### Computed electron–phonon coupling constant, basal-plane phonon-limited resistivity at 300 K and volume per atom for crystals of space group P-6m2 that contain carbon

The table below lists the calculated electron–phonon coupling constant, basal-plane phonon-limited resistivity at 300 K and volume per atom of 13 crystals of space group P-6m2 that contain carbon. All values were obtained with r2SCAN in the unnamed code. Calculations of this kind do not show whether all of these crystals can be made, and some of them exist only on paper.

```
crystal    electron–phonon coupling λ  basal-plane phonon-limited resistivity at 300 K (μΩ cm)  volume per atom (Å³)
WMoC2                            0.17                                                       10                10.377
Ti4InSnC2                        0.21                                                       13                14.944
ZrHfC2                           0.27                                                       19                12.740
NbMo2CN2                         0.27                                                       14                10.398
TiMo2CN2                         0.29                                                       22                 9.990
Nb4WC2N3                         0.31                                                       23                10.886
HfTaAlC                          0.34                                                       25                15.248
Ti2CN                            0.47                                                       40                11.531
Ta2W3C5                          0.51                                                       23                10.810
Mo2AlC                           0.55                                                       21                13.069
Nb4VC2N3                         0.57                                                       35                10.681
TaNbCN                           0.57                                                       26                11.152
TaMoC2                           0.76                                                       29                10.889
```

The electron–phonon coupling constant does not follow the volume per atom in any evident way across this set. The volume per atom of Nb4WC2N3 (10.886 Å³) is close to that of Nb4VC2N3 (10.681 Å³), whereas their electron–phonon coupling constant is clearly different (0.31 and 0.57).